Crystals of four elements: density, band gap, formation energy and volume per atom

For 7 crystals of four elements, density, band gap, formation energy and volume per atom were calculated with LDA, using CP2K 2026.2.

| crystal | structure | density (g/cm³) | band gap (eV) | formation energy (eV/atom) | volume per atom (Å³) |
|---|---|---|---|---|---|
| Cs2CdPbF6 | Fm-3m | 6.14 | 3.35 | -2.6100 | 18.92 |
| Y2AlInN4 | P2/m | 6.43 | 1.38 | -1.3502 | 12.12 |
| Al2Ga2SbAs3 | Pm | 4.75 | 0.66 | -0.3407 | 23.61 |
| AlCuI3Br | Cm | 5.36 | 0.43 | -0.8525 | 28.48 |
| GaIn4Sb4As | R-3m | 7.21 | 0.00 | -0.0134 | 25.13 |
| GaGeSb3Te7 | P3m1 | 6.67 | 0.00 | -0.1186 | 29.05 |
| Al2Sb2AsP3 | P3m1 | 3.95 | 0.00 | -0.0288 | 24.44 |

The density does not follow the volume per atom in any clear way here. Density equals the mean atomic mass divided by the volume per atom. With mass in u and volume in Å³, multiplying by 1.6605 gives g/cm³. GaIn4Sb4As has the highest density in the table, 7.21 g/cm³, and Al2Sb2AsP3 the lowest, 3.95 g/cm³.

Band gaps calculated with LDA usually fall below measured values.